For 8 crystals that contain indium, the minimum direct gaps are given in the following table. The values were obtained from calculations with WC in Quantum ESPRESSO 7.5. The crystal structures used here had been relaxed beforehand with a different method, r2SCAN. The mean atomic mass in the table is not a result of the calculations. It follows directly from the formula.

```
crystal     structure  minimum direct gap (eV)  mean atomic mass (u)
Zn2Al3InO8       R-3m                    2.865                  32.5
ScAlIn2N4        P2/m                    1.334                  44.7
Al3InSb4        I-42m                    0.843                  85.4
ScAlInN3         P3m1                    0.967                  38.1
GaInAg2O4       P-3m1                    1.118                  58.0
AlGaInP3         P3m1                    1.004                  50.7
AlIn2AsP2        P3m1                    0.817                  65.6
GaIn5P6         P-4m2                    0.553                  69.1
```

A larger minimum direct gap mostly goes with a lower mean atomic mass in this table, but not in every case. The trend does not hold everywhere. Compared with ScAlInN3, GaInAg2O4 has a larger minimum direct gap (1.118 eV against 0.967 eV), but its mean atomic mass is higher (58.0 u against 38.1 u). The smallest minimum direct gap in this set, 0.553 eV, belongs to GaIn5P6, and the largest minimum direct gap, 2.865 eV, belongs to Zn2Al3InO8. For the 3 crystals that contain phosphorus, the minimum direct gap averages 0.791 eV. The remaining crystals average 1.425 eV.

These results do not indicate whether each crystal can be made. Some of the crystals have so far been described only on paper.